**Results for crystals that contain platinum: density and maximum atomic spin moment**

The table lists the density and maximum atomic spin moment of 9 crystals that contain platinum, which we calculate with PBEsol in VASP 6.6.1. The column for the mean atomic mass follows from each formula and needs no calculation.

| crystal | mean atomic mass (u) | density (g/cm³) | max. spin moment of an atom (μB) |
|---|---|---|---|
| FeCoPt6 (I4/mmm) | 161 | 18.83 | 3.170 |
| Fe2CoPt (P4/mmm) | 91 | 12.78 | 2.578 |
| Co2Ni3Pd2Pt (Pmm2) | 88 | 11.96 | 1.870 |
| CrFeNiPt (Pmm2) | 90 | 12.37 | 2.453 |
| Al6CoAg4Pt (P4/mmm) | 71 | 7.88 | 0.544 |
| CoPdPt (P3m1) | 120 | 14.70 | 1.964 |
| MnPt7 (Cmmm) | 178 | 19.96 | 3.619 |
| CoNi9Pt2 (P4/mmm) | 81 | 12.03 | 1.791 |
| Fe3Ni3Pt2 (Pmmm) | 92 | 12.66 | 2.846 |

Crystals with a higher mean atomic mass mostly have a larger maximum atomic spin moment as well. A case that does not fit is the comparison of CoPdPt (mean atomic mass 120 u, maximum atomic spin moment 1.964 μB) with Fe2CoPt (mean atomic mass 91 u, maximum atomic spin moment 2.578 μB), where the higher mean atomic mass is accompanied by a smaller maximum atomic spin moment. Among the crystals, MnPt7 reaches the largest maximum atomic spin moment with 3.619 μB, while Al6CoAg4Pt shows the smallest maximum atomic spin moment with 0.544 μB.